Here we compare 7 films with (010) faces. For each, the table gives the ionisation energy, band gap and electron affinity. These were calculated with LDA, using Quantum ESPRESSO.

```
crystal,crystal structure,film,ionisation energy (eV),band gap (eV),electron affinity (eV)
V2O5(010),Pmmn,17.4 Å,6.5,0.500,6.0
SiSn(010),Imm2,"8.4 Å, H-capped",4.3,0.203,4.1
ZrTiO4(010),Pc,14.8 Å,7.5,2.698,4.8
ZnCd2SeS2(010),Cm,6.0 Å,5.9,1.700,4.2
HfSiO4(010),Cmmm,6.5 Å,7.6,2.111,5.5
Zn3SeS2(010),Cc,11.4 Å,6.0,2.134,3.9
TiO2(010),Pnma,5.5 Å,8.1,3.557,4.6
```

The band gap is largest for TiO2(010) (3.557 eV). It is smallest for SiSn(010) (0.203 eV). A higher ionisation energy usually means a larger band gap in this table. The link is a tendency, not an exact one. One exception is V2O5(010) against ZnCd2SeS2(010). V2O5(010) has the higher ionisation energy (6.5 eV against 5.9 eV). Yet its band gap is smaller: 0.500 eV against 1.700 eV.